## Band gaps for a set of crystals that contain cadmium

This table gives calculated values of band gaps for 9 crystals that contain cadmium. The calculations were done with LDA+SOC in GPAW. Before these calculations, the crystal structures were relaxed with a different method, PBEsol. The mean atomic mass in the table is not a result of the calculations. It follows directly from the chemical formula.

| crystal | structure | mean atomic mass (u) | band gap (eV) |
|---|---|---|---|
| CdS | P6_3mc | 72 | 0.851 |
| MgZnCd2Se4 | Pm | 79 | 0.804 |
| Zn3CdS4 | Pm | 55 | 1.542 |
| ZnCdTeSe | P3m1 | 96 | 0.245 |
| CdSn3S4 | Pm-3m | 75 | 0.000 |
| Cs2MgCdBr6 | P-3m1 | 88 | 2.956 |
| ZnCdSe2 | Pmc2_1 | 84 | 0.519 |
| Cd3Te2S | P3m1 | 104 | 0.000 |
| CsCdBr3 | P6_3/mmc | 97 | 2.514 |

For these crystals, the mean atomic mass and the band gap do not appear to be related in any clear way.